### Mean nearest-neighbour distance and density across crystals that contain phosphorus, computed values

The values in the table are computed ones: the mean nearest-neighbour distance and density of 14 crystals that contain phosphorus, from SevenNet-0+D3(BJ) runs in SevenNet 0.13.0. The mean atomic mass is not a calculated property here. It is taken straight from the composition given by the formula.

| crystal | structure | mean nearest-neighbour distance (Å) | density (g/cm³) | mean atomic mass (u) |
|---|---|---|---|---|
| In5BP2N4 | P3m1 | 2.083 | 5.9 | 59 |
| AlIn2PN2 | Cm | 2.079 | 5.2 | 53 |
| GaInAsP | P3m1 | 2.470 | 5.0 | 73 |
| ZnSnP2 | Aem2 | 2.394 | 4.5 | 62 |
| GaInP2 | Pmc2_1 | 2.406 | 4.5 | 62 |
| GaP | wurtzite | 2.354 | 4.2 | 50 |
| AlGaIn2P4 | R3m | 2.415 | 4.1 | 56 |
| K2BaMgP2O8 | P-3m1 | 1.836 | 3.8 | 31 |
| CdPO3 | R3 | 1.700 | 3.8 | 38 |
| ZnP2 | P2_1/c | 2.230 | 3.7 | 42 |
| Al3GaAs2P2 | Pm | 2.376 | 3.5 | 45 |
| ZnPO3 | R3 | 1.649 | 3.3 | 29 |
| Al2AsP | R3m | 2.379 | 3.1 | 40 |
| Al3GaB2P6 | Pm | 2.140 | 2.9 | 30 |

Sorted from the highest density to the lowest density, the list starts with In5BP2N4 at 5.9 g/cm³ and ends with Al3GaB2P6 at 2.9 g/cm³. Crystals with a higher mean atomic mass tend to have a higher density as well, though this is not a strict rule. The tendency does not hold for ZnSnP2 and AlIn2PN2. The mean atomic mass of ZnSnP2 is higher, 62 u compared with 53 u, but its density, 4.5 g/cm³, is lower than that of AlIn2PN2, 5.2 g/cm³. The atoms of ZnSnP2 occupy 22.45 Å³ each on average, against 16.93 Å³ for AlIn2PN2. That extra room is enough to make ZnSnP2 less dense, despite its heavier atoms. Of the crystals in the table, 5 contain indium. Their mean density is 4.9 g/cm³, while the others have a mean of 3.6 g/cm³.